## Table of effective hole mass and mean nearest-neighbour distance for single layers

The table below lists 9 single layers with their effective hole mass and mean nearest-neighbour distance, all calculated with PBEsol in VASP 6.6.1.

```
crystal     hole mass (mₑ)  mean nearest-neighbour distance (Å)
GaS                  3.321                               2.3308
TiBr2                1.570                               2.5684
HgSbS3               0.442                               2.3785
AlCuTe2              0.372                               2.6518
B6Se2C3S             0.328                               1.7227
GeSb2Te3Se           0.253                               2.8992
Pb4TeSeS2            0.231                               2.7663
Pb8TeSe3S4           0.185                               2.7498
ZrSe2                0.162                               2.6761
```

- Of all the crystals listed, GaS has the largest effective hole mass at 3.321 mₑ, while ZrSe2 has the smallest at 0.162 mₑ.
- Crystals with a larger mean nearest-neighbour distance tend to have a smaller effective hole mass, though not in every case.
- The trend does not hold for TiBr2 and B6Se2C3S. The mean nearest-neighbour distance is 2.5684 Å for TiBr2 and 1.7227 Å for B6Se2C3S, while the effective hole mass is 1.570 mₑ for TiBr2, which is larger than the 0.328 mₑ of B6Se2C3S.
- The same happens with GeSb2Te3Se and ZrSe2. The mean nearest-neighbour distance of GeSb2Te3Se, at 2.8992 Å, is larger than the 2.6761 Å of ZrSe2, but the effective hole mass of GeSb2Te3Se is larger, at 0.253 mₑ against 0.162 mₑ.
- Among the 5 crystals that contain selenium, the mean effective hole mass comes to 0.232 mₑ. The other crystals reach a mean of 1.426 mₑ.